Elemental crystals: calculated estimated Vickers hardness, bulk modulus and transverse speed of sound

Here we give the estimated Vickers hardness, bulk modulus and transverse speed of sound for 10 elemental crystals. These are calculated values, obtained with PBEsol in the unnamed plane-wave code.

<table>
<tr><th>crystal</th><th>estimated Vickers hardness (GPa)</th><th>bulk modulus (GPa)</th><th>transverse speed of sound (km/s)</th></tr>
<tr><td>Sn (R-3)</td><td>3</td><td>36.03</td><td>1.706</td></tr>
<tr><td>Sn (P6_3/mmc)</td><td>3</td><td>42.15</td><td>2.005</td></tr>
<tr><td>Ge (Ia-3)</td><td>6</td><td>65.42</td><td>2.665</td></tr>
<tr><td>Ge (P6_3/mmc)</td><td>7</td><td>65.50</td><td>2.969</td></tr>
<tr><td>Si (Cmcm)</td><td>7</td><td>81.59</td><td>4.631</td></tr>
<tr><td>Si (R-3)</td><td>9</td><td>86.12</td><td>4.800</td></tr>
<tr><td>Si (P6_3/mmc)</td><td>9</td><td>93.86</td><td>5.098</td></tr>
<tr><td>Si (diamond)</td><td>9</td><td>93.77</td><td>5.142</td></tr>
<tr><td>C (I4/mmm)</td><td>64</td><td>416.89</td><td>11.219</td></tr>
<tr><td>C (P6_3/mmc)</td><td>81</td><td>450.45</td><td>12.265</td></tr>
</table>

Sorting the table by bulk modulus shows the transverse speed of sound mostly increasing along with it. The rule does not hold for every pair. Although Si (P6_3/mmc) has the higher bulk modulus (93.86 GPa, compared with 93.77 GPa for Si (diamond)), its transverse speed of sound of 5.098 km/s is lower than the 5.142 km/s of Si (diamond). The highest transverse speed of sound in the table, 12.265 km/s, is found for C (P6_3/mmc). At the other end, Sn (R-3) has the lowest transverse speed of sound, 1.706 km/s.